# Computed effective electron mass and band gap of crystals that contain tin

PBEsol calculations with VASP were performed for 15 crystals that contain tin, and the resulting effective electron mass and band gap are given in the table. Structural relaxation was performed separately, using PBE, before the properties were computed. The values of the mean atomic mass are derived from the composition alone and are not results of the calculations.

\begin{tabular}{lrrrr}
\hline
crystal & structure & electron mass (mₑ) & band gap (eV) & mean atomic mass (u) \\
\hline
BaSnF6 & R-3 & 0.790 & 5.611 & 46.3 \\
Sr2ZrSnO6 & C2/m & 0.490 & 3.751 & 48.1 \\
Si4GeSnO12 & C2 & 0.615 & 3.573 & 27.5 \\
Cs2Sn4Br5Cl5 & Cm & 0.627 & 2.874 & 82.3 \\
Sr2TiSnO6 & I4/m & 0.604 & 2.817 & 43.8 \\
Sr2ZrSnO6 & P4/mbm & 0.369 & 2.625 & 48.1 \\
Li2WSnO6 & R3 & 0.758 & 2.533 & 41.2 \\
La2SnPbO6 & R-3 & 1.055 & 2.492 & 70.0 \\
HfSn3O8 & C2/m & 0.256 & 1.638 & 55.2 \\
Sn2CO6 & C222 & 0.404 & 1.581 & 38.4 \\
ZrSn2PbO6 & P4/mmm & 0.254 & 1.330 & 63.2 \\
BaSr3Sn4O12 & P-42m & 0.280 & 1.303 & 53.4 \\
GeSnC2 & P6\_3mc & 0.147 & 1.193 & 53.8 \\
Zr2PtSnS8 & C2/m & 0.435 & 0.503 & 62.7 \\
SnPb4SeS4 & I4mm & 0.337 & 0.332 & 115.5 \\
\hline
\end{tabular}

With 1.055 mₑ, the effective electron mass of La2SnPbO6 is the largest in the set. The smallest effective electron mass, 0.147 mₑ, is calculated for GeSnC2. In most cases, the band gap is larger where the effective electron mass is larger. One counterexample is found in La2SnPbO6, whose effective electron mass is larger than that of Sr2ZrSnO6 (C2/m) (1.055 mₑ against 0.490 mₑ) while its band gap is smaller (2.492 eV against 3.751 eV). No conclusion on whether each of these crystals can be made is drawn from these calculations. Some of them exist only as models.